Calculations with revPBE+D3(BJ) in CP2K gave the band gap and mean nearest-neighbour distance of 7 films that contain oxygen. The table shows the results.

| crystal | crystal structure | film | band gap (eV) | mean nearest-neighbour distance (Å) |
|---|---|---|---|---|
| Li2AlGaO4(010) | C2/m | 4.3 Å | 1.97 | 1.875 |
| SnO2(001) | rutile | 4.8 Å | 0.27 | 1.999 |
| Mg2Cd3O5(001) | – | 12 Å, Mg at the surface | 0.66 | 2.206 |
| Zn2Cd3O5(001) | – | 12 Å, Zn at the surface | 0.00 | 2.220 |
| CdO(001) | – | 12 Å, Cd at the surface | 0.00 | 2.354 |
| Sr2Cd3O5(001) | – | 12 Å, Sr at the surface | 0.60 | 2.354 |
| CeO2(111) | fluorite | 6.3 Å | 1.40 | 2.362 |

The band gap and the mean nearest-neighbour distance appear unrelated in this table. A mean band gap of 0.32 eV holds for the 4 crystals that contain cadmium. The other crystals have a mean band gap of 1.21 eV.